This table lists the ionisation energy and minimum direct gap of 16 films with (11-20) faces, calculated with PBE in CP2K 2026.2. All calculations start from structures previously relaxed with PBEsol.

| crystal | crystal structure | film | ionisation energy (eV) | minimum direct gap (eV) |
|---|---|---|---|---|
| Si3Ge(11-20) | R3m | 9.7 Å, H-capped | 4.633 | 1.165 |
| GaAlAs2(11-20) | P3m1 | 6.0 Å | 5.402 | 0.940 |
| Ge2SnTe2Se(11-20) | P3m1 | 6.3 Å | 4.563 | 0.618 |
| AlGaO3(11-20) | R3c | 9.8 Å | 7.074 | 2.269 |
| AlGaIn2N4(11-20) | R3m | 5.0 Å | 4.989 | 0.550 |
| InAlSb2(11-20) | R3m | 4.5 Å | 4.942 | 1.407 |
| Ti2SiO3(11-20) | – | 8 Å, Si at the surface | 4.298 | 0.381 |
| SiGe2(11-20) | P3m1 | 5.9 Å, H-capped | 4.658 | 1.502 |
| K4HgP2(11-20) | R-3m | 11.2 Å | 2.673 | 0.642 |
| Zn3CdHgS5(11-20) | R3m | 5.9 Å | 6.014 | 2.042 |
| AlInCu2O4(11-20) | R-3m | 7.7 Å | 4.387 | 0.204 |
| Zn3SeS2(11-20) | P3m1 | 3.9 Å | 5.955 | 2.749 |
| TiZnO3(11-20) | R-3 | 10.1 Å | 7.016 | 2.718 |
| Pb3TeSeS(11-20) | P3m1 | 8.7 Å | 4.682 | 1.140 |
| GaInAsN(11-20) | P3m1 | 3.8 Å | 5.286 | 1.863 |
| ZnSiN2(11-20) | R3m | 9.2 Å | 5.453 | 1.273 |

Within the table, the minimum direct gap is largest for Zn3SeS2(11-20), at 2.749 eV, and smallest for AlInCu2O4(11-20), at 0.204 eV. In general, a higher ionisation energy is accompanied by a larger minimum direct gap, with some exceptions.

GaAlAs2(11-20) and SiGe2(11-20) run against the tendency: with an ionisation energy of 5.402 eV against 4.658 eV, GaAlAs2(11-20) has the higher ionisation energy, whereas its minimum direct gap, 0.940 eV against 1.502 eV, is smaller. A further exception concerns AlGaIn2N4(11-20) and Si3Ge(11-20). AlGaIn2N4(11-20) has the higher ionisation energy (4.989 eV against 4.633 eV), yet its minimum direct gap is smaller (0.550 eV against 1.165 eV). Of the crystals listed, 4 contain zinc. Their mean minimum direct gap is 2.196 eV, against 1.057 eV for the remainder.